## Calculated minimum direct gap, electron affinity and ionisation energy for films that contain aluminium

For 8 films that contain aluminium, the minimum direct gap, electron affinity and ionisation energy were calculated with PBEsol+D3 using SIESTA, and the results are collected in the table below. The crystal structures were relaxed beforehand with PBE, a different method from the one used for the values here.

```
crystal          crystal structure    film  minimum direct gap (eV)  electron affinity (eV)  ionisation energy (eV)
InAlN2(11-20)                  R3m   8.3 Å                     0.79                     4.3                     5.1
Al2InSb3(11-20)               P3m1   9.0 Å                     1.18                     3.9                     4.7
AlSb(110)              zinc blende   8.8 Å                     1.26                     4.0                     4.8
AlGa2SbAs2(010)                 Cm   4.2 Å                     1.60                     3.6                     5.1
AlGa5N6(10-10)                P31m  14.4 Å                     1.99                     3.9                     5.9
AlAs(110)              zinc blende   4.1 Å                     2.16                     3.6                     5.6
Al2O3(001)                    C2/m  11.0 Å                     2.64                     4.1                     6.7
LaAlO3(100)                 I4/mcm   5.4 Å                     3.81                     1.9                     5.7
```

At 3.81 eV, the minimum direct gap of LaAlO3(100) exceeds that of every other entry, and at 0.79 eV, the minimum direct gap of InAlN2(11-20) is below all the rest. On balance, a larger minimum direct gap goes with a higher ionisation energy in this set.

AlSb(110) and InAlN2(11-20) illustrate an exception: the minimum direct gap of AlSb(110) (1.26 eV) is larger than that of InAlN2(11-20) (0.79 eV), but the ionisation energy of AlSb(110) (4.8 eV) is lower than that of InAlN2(11-20) (5.1 eV). If the table is divided according to whether the crystals contain antimony, the 3 that do have a mean minimum direct gap of 1.35 eV and the rest 2.28 eV.